For 11 crystals that contain tellurium, we calculated the Poisson's ratio, bulk modulus, longitudinal speed of sound and density with PET-OMAD-S, using UPET. The results are collected in the following table.

```
crystal      structure  Poisson's ratio  bulk modulus (GPa)  longitudinal speed of sound (km/s)  density (g/cm³)
Zn2Hg2Te3Se        R3m            0.342                46.0                               3.130              6.9
W2TeO9           P-3m1            0.264               217.0                               7.739              6.3
Ag2Te             Cmce            0.437                63.4                               2.991              8.3
Y5AuTe4           I4/m            0.301                61.0                               3.757              7.0
Ag6AsPTe8           Pm            0.385                41.3                               2.992              6.2
Mg4Te3S          Pm-3m            0.255                58.8                               4.845              4.5
Zn2Cd2TeSe3         Cm            0.339                51.3                               3.674              5.6
Mg4TeSe2S         P3m1            0.383                44.9                               4.323              3.2
MgCd7Te5Se3         Cm            0.361                42.5                               3.288              5.5
AlInCu2Te4         I-4            0.326                51.7                               3.719              5.7
In3SbTe5Se          Cm            0.367                35.5                               2.709              6.7
```

Crystals with a higher longitudinal speed of sound mostly have a lower Poisson's ratio. An exception: Mg4TeSe2S has a longitudinal speed of sound of 4.323 km/s and Zn2Hg2Te3Se one of 3.130 km/s, so the longitudinal speed of sound of Mg4TeSe2S is higher. Even so, the Poisson's ratio of Mg4TeSe2S (0.383) is higher than that of Zn2Hg2Te3Se (0.342). Likewise, Ag6AsPTe8 does not follow the tendency when set beside In3SbTe5Se. Its longitudinal speed of sound (2.992 km/s) is higher than that of In3SbTe5Se (2.709 km/s), while its Poisson's ratio (0.385) is higher than that of In3SbTe5Se (0.367).